### Table of mean nearest-neighbour distance and density for crystals that contain ruthenium

The table below gives calculated mean nearest-neighbour distance and density for 12 crystals that contain ruthenium, obtained with PET-OMAD-S as implemented in UPET 0.3.1. The column giving mean atomic mass is obtained from each formula and is not an outcome of the calculations.

\begin{tabular}{lrrr}
\hline
crystal & mean nearest-neighbour distance (Å) & mean atomic mass (u) & density (g/cm³) \\
\hline
Sr3Ru2Br2O5 (I4/mmm) & 2.332 & 58.7 & 5.8 \\
LaRuSi3 (I4mm) & 2.505 & 64.8 & 6.1 \\
LaPdRuSn2 (I-4m2) & 2.766 & 116.8 & 8.9 \\
ZrRuP (P-62m) & 2.526 & 74.4 & 8.3 \\
Al2Ru (P-3m1) & 2.538 & 51.7 & 5.9 \\
La2AlRuO6 (P4/mmm) & 2.063 & 50.2 & 7.2 \\
RhRu5 (Pmm2) & 2.624 & 101.4 & 12.6 \\
Al2Ru (antifluorite) & 2.511 & 51.7 & 5.3 \\
Y2NiRu3 (R-3m) & 2.749 & 90.0 & 9.0 \\
NbRuN2 (P3m1) & 1.977 & 55.5 & 7.5 \\
NbVRu2N4 (Cm) & 2.041 & 50.3 & 8.6 \\
Al3Cu3Ru4 (C2/m) & 2.502 & 67.6 & 8.8 \\
\hline
\end{tabular}

The values of mean nearest-neighbour distance span from 1.977 Å (NbRuN2) up to 2.766 Å (LaPdRuSn2). Crystals with a higher mean atomic mass generally also have a larger mean nearest-neighbour distance, although the pattern is not without exceptions. The trend does not hold for Al3Cu3Ru4 and Al2Ru (P-3m1). Although Al3Cu3Ru4 has the higher mean atomic mass of the two (67.6 u versus 51.7 u), its mean nearest-neighbour distance of 2.502 Å is smaller than that of Al2Ru (P-3m1) (2.538 Å). Sr3Ru2Br2O5 and Al2Ru (antifluorite) also run against the trend. At 58.7 u, the mean atomic mass of Sr3Ru2Br2O5 is higher than that of Al2Ru (antifluorite), which is 51.7 u. Even so, Sr3Ru2Br2O5 has the smaller mean nearest-neighbour distance: 2.332 Å, compared with 2.511 Å for Al2Ru (antifluorite).

The calculations say nothing about whether all of these crystals can be made. Some have only ever been proposed in theory.